### Density and mean nearest-neighbour distance across crystals with the rock-salt structure

We now look at 10 crystals with the rock-salt structure. Their density and mean nearest-neighbour distance, as given below, come from LDA calculations carried out in VASP. Unlike the other columns, the mean atomic mass needs no calculation of the crystal. The formula fixes it.

```
crystal  density (g/cm³)  mean nearest-neighbour distance (Å)  mean atomic mass (u)
SnSe                6.38                                2.952                 98.84
GeTe                6.58                                2.938                100.11
MgSe                4.36                                2.698                 51.64
ZrGe                7.01                                2.688                 81.93
ZrSi                5.29                                2.656                 59.65
GeS                 4.67                                2.651                 52.34
NbP                 6.59                                2.500                 61.94
ZrC                 6.83                                2.324                 51.62
ScN                 4.49                                2.217                 29.48
VH                  5.95                                1.936                 25.98
```

- There is a general tendency for the mean nearest-neighbour distance to be larger in crystals whose mean atomic mass is higher.
- Compare NbP with MgSe. Although the mean atomic mass of NbP (61.94 u) is higher than that of MgSe (51.64 u), the mean nearest-neighbour distance of NbP (2.500 Å) is smaller than that of MgSe (2.698 Å).
- The mean nearest-neighbour distance ranges from 1.936 Å for VH up to 2.952 Å for SnSe.